## Calculated values of longitudinal speed of sound and entropy at 298 K for crystals that contain germanium

For 10 crystals that contain germanium, the longitudinal speed of sound and entropy at 298 K were calculated with PBEsol using VASP. The results are tabulated below.

| crystal | longitudinal speed of sound (km/s) | entropy at 298 K (J/(K·mol of atoms)) |
|---|---|---|
| GePbTeSe (R3m) | 3.313 | 48 |
| Sr2Ge (Pnma) | 3.532 | 45 |
| LiInGe (half-Heusler) | 4.326 | 34 |
| BaSr2Al3Ge3H3 (R3) | 4.936 | 26 |
| Mg2Ge (Pnma) | 5.119 | 33 |
| TiPdGe (half-Heusler) | 5.484 | 30 |
| TaSiGe (P4/nmm) | 5.759 | 28 |
| ZrNiGe (half-Heusler) | 5.972 | 28 |
| MgZnGe2O6 (R3) | 7.187 | 16 |
| SiGe3C4 (P-43m) | 8.757 | 13 |

The highest longitudinal speed of sound in the table belonged to SiGe3C4 (8.757 km/s), the lowest to GePbTeSe (3.313 km/s). In general, the longitudinal speed of sound was lower where the entropy at 298 K was higher. An exception appeared between TiPdGe and BaSr2Al3Ge3H3. The entropy at 298 K was 30 J/(K·mol of atoms) for TiPdGe and 26 J/(K·mol of atoms) for BaSr2Al3Ge3H3, but the longitudinal speed of sound was 5.484 km/s and 4.936 km/s, so the longitudinal speed of sound of TiPdGe was higher.